# Surface energy and mean nearest-neighbour distance of films with (11-20) faces

All values in the table are calculated results: the surface energy and mean nearest-neighbour distance of 8 films with (11-20) faces, obtained with PET-OMAD-S in UPET.

| crystal | crystal structure | film | surface energy (J/m²) | mean nearest-neighbour distance (Å) |
|---|---|---|---|---|
| HfSiC2(11-20) | R3m | 9.9 Å | 1.4 | 1.931 |
| TaNbC2(11-20) | R-3m | 9.4 Å | 3.3 | 2.148 |
| CuIr(11-20) | R-3m | 5.3 Å | 2.7 | 2.485 |
| Cd2SeS(11-20) | R-3m | 7.9 Å | 0.6 | 2.570 |
| In3As2P(11-20) | P3m1 | 6.4 Å | 0.6 | 2.580 |
| HgSe(11-20) | wurtzite | 8.7 Å | 0.1 | 2.587 |
| CaMg2Bi2(11-20) | P-3m1 | 7.2 Å | 0.6 | 2.937 |
| BaTl2(11-20) | P6_3/mmc | 10.5 Å | 0.6 | 3.262 |

When we compare the surface energy with the mean nearest-neighbour distance, we see that a higher surface energy usually comes with a smaller mean nearest-neighbour distance. BaTl2(11-20) and HgSe(11-20) depart from this pattern. The surface energy is higher for BaTl2(11-20) (0.6 J/m²) than for HgSe(11-20) (0.1 J/m²), yet the mean nearest-neighbour distance of BaTl2(11-20), at 3.262 Å, is larger than the 2.587 Å found for HgSe(11-20). Of all the crystals in the table, BaTl2(11-20) has the largest mean nearest-neighbour distance (3.262 Å) and HfSiC2(11-20) the smallest (1.931 Å).